## Survey of minimum direct gaps in crystals that contain aluminium

For 10 crystals that contain aluminium, the minimum direct gaps were calculated with HSE06@PBE in GPAW. The results follow. The geometries come from an earlier relaxation with PBE. Unlike the other columns, the mean atomic mass requires no calculation, only the formula.

```
crystal            mean atomic mass (u)  minimum direct gap (eV)
AlGa2BN4 (Cm)                      29.2                     3.94
AlBiO3 (C2/m)                      56.8                     2.54
Al2AsP (P-4m2)                     40.0                     2.17
AlGa3B2P6 (Cm)                     37.0                     2.17
Al3SbAs2 (Imm2)                    58.8                     1.81
Al4Sb2AsP (Pm)                     57.2                     1.41
Al2GaSb3 (Imm2)                    81.5                     1.34
AlInAs2 (P-4m2)                    72.9                     1.14
AlGaIn2As2P2 (Pm)                  67.3                     1.13
AlGaSbAs (Pmm2)                    73.3                     0.79
```

Of all entries, AlGa2BN4 has the largest minimum direct gap, at 3.94 eV. AlGaSbAs has the smallest, at 0.79 eV. A higher mean atomic mass generally goes with a smaller minimum direct gap. An exception is Al2GaSb3. With a higher mean atomic mass than AlGaIn2As2P2 (81.5 u and 67.3 u), it has the larger minimum direct gap (1.34 eV and 1.13 eV). Crystals that contain arsenic, 6 in number, show a mean minimum direct gap of 1.41 eV, while the others show 2.50 eV.